# Computed values for crystals of three elements: longitudinal speed of sound, Poisson's ratio and shear modulus

Below are the longitudinal speed of sound, Poisson's ratio and shear modulus of 17 crystals of three elements. None of these numbers comes from experiment. They were all calculated in VASP at the SCAN level.

| crystal | structure | longitudinal speed of sound (km/s) | Poisson's ratio | shear modulus (GPa) |
|---|---|---|---|---|
| TiSiO4 | Cmmm | 10.5 | 0.26 | 150.6 |
| GaB3P4 | P-43m | 9.1 | 0.14 | 120.1 |
| PbTiO3 | cubic perovskite | 6.5 | 0.27 | 112.3 |
| Al4As3P | P-43m | 6.4 | 0.26 | 45.7 |
| Ca4TeS3 | Pm-3m | 5.8 | 0.20 | 40.4 |
| Al3SbAs2 | P3m1 | 5.5 | 0.25 | 39.8 |
| Al2SbAs | P-4m2 | 5.4 | 0.26 | 37.6 |
| BaTiS3 | R3m | 5.3 | 0.29 | 34.5 |
| NaLi2As | Heusler | 5.0 | 0.18 | 27.2 |
| Y3PbC | Pm-3m | 4.9 | 0.20 | 63.2 |
| CsCuCl3 | cubic perovskite | 4.2 | 0.27 | 23.9 |
| CsCaCl3 | cubic perovskite | 4.2 | 0.26 | 16.7 |
| La3PbC | Pm-3m | 4.1 | 0.22 | 43.5 |
| YRuBi | half-Heusler | 4.0 | 0.33 | 37.3 |
| Ba3SeS2 | P-6m2 | 4.0 | 0.28 | 22.2 |
| Pb2SeS | P4/mmm | 3.5 | 0.27 | 31.2 |
| CsHgCl3 | cubic perovskite | 3.3 | 0.34 | 12.3 |

Now compare shear modulus and longitudinal speed of sound. Crystals with a higher shear modulus mostly have a higher longitudinal speed of sound as well. This is a tendency, not a strict rule. Here is a case that breaks the rule. La3PbC has a shear modulus of 43.5 GPa, BaTiS3 one of 34.5 GPa. So the shear modulus is higher for La3PbC. Its longitudinal speed of sound is 4.1 km/s, though, and that is lower than 5.3 km/s for BaTiS3. In this table, 3 crystals contain titanium. Their mean shear modulus is 99.1 GPa. The remaining crystals average 40.1 GPa.